Densities of crystals of space group P1 that contain oxygen

Table of densities for 16 crystals of space group P1 that contain oxygen. The calculations were done in the unnamed code with PBE. The mean atomic mass is not a calculated result. It follows directly from the formula.

```
crystal         density (g/cm³)  mean atomic mass (u)
Sc2Al3CuO8                  3.9                 25.89
SiO2                        1.9                 20.03
YScSiGeO7                   4.0                 31.51
Zr2HfTiO8                   6.4                 44.73
Ti3WO8                      6.2                 37.95
YAl6InO12                   4.2                 27.88
ZrWO5                       5.8                 50.72
Sn4S7O                      4.6                 59.60
Hf3WO8                     10.2                 70.61
Sc2GaInO6                   4.9                 37.04
GaInSiGeO7                  5.0                 36.11
Al4Ga4Si3GeO20              3.8                 26.99
ZrW3O8                      9.9                 64.23
NbVZnCdO7                   4.5                 39.42
Zr3WO8                      7.0                 48.79
YAl6GaO12                   4.0                 25.63
```

Hf3WO8 comes out with the highest density, 10.2 g/cm³. The lowest density belongs to SiO2, at 1.9 g/cm³. There is a general tendency for a higher density to come with a higher mean atomic mass. Compare Ti3WO8 with Sn4S7O: density is 6.2 g/cm³ and 4.6 g/cm³, mean atomic mass is 37.95 u and 59.60 u. So Ti3WO8 has the higher density but the lower mean atomic mass. The lower density of Sn4S7O comes from its atoms taking up more room: 21.658 Å³ per atom for Sn4S7O, 10.103 Å³ for Ti3WO8. That outweighs the heavier atoms, since density is mean atomic mass over volume per atom. The 5 crystals that contain tungsten have a mean density of 7.8 g/cm³. For the others the mean is 4.3 g/cm³.